**On the mean nearest-neighbour distance, density and formation energy of crystals that contain sulfur**

For 11 crystals that contain sulfur we list here the mean nearest-neighbour distance, density and formation energy, which were obtained from calculations with PET-OMat-S, carried out in UPET 0.3.1. The mean atomic mass in the table is not a result of the calculations but follows directly from the chemical formula.

```
crystal	structure	mean nearest-neighbour distance (Å)	mean atomic mass (u)	density (g/cm³)	formation energy (eV/atom)
Zn3SiGe2C3S3	P31m	2.071	41.8	4.6	-0.03
GeSn4Te2S3	R3m	2.885	89.9	5.5	-0.29
Au2SiS3	Cc	2.217	86.4	5.2	-0.35
OsS2	Pa-3	2.305	84.8	9.3	-0.37
Ga2AgAsSeS	C222_1	2.435	72.2	5.0	-0.41
NaCrTeS4	P2/m	2.531	47.3	3.3	-0.51
KBiS2	R-3m	2.957	78.0	4.7	-0.80
Mg3Zn2Cd3S8	C2/m	2.613	49.8	4.4	-0.83
Y2MoGeS8	I-4m2	2.315	50.2	3.3	-1.01
LiAlS2	P3m1	2.243	24.5	2.0	-1.15
Zr3TiS8	R-3m	2.506	48.2	3.5	-1.48
```

The highest formation energy in the table belongs to Zn3SiGe2C3S3 and the lowest to Zr3TiS8, the two values being -0.03 eV/atom and -1.48 eV/atom. A tendency can be seen between the two properties, in that a higher formation energy usually comes with a higher density. A departure from this tendency is seen for Zn3SiGe2C3S3 and OsS2. Of the two, Zn3SiGe2C3S3 has the higher formation energy, -0.03 eV/atom compared with -0.37 eV/atom, whereas its density, 4.6 g/cm³, is lower than the 9.3 g/cm³ of OsS2.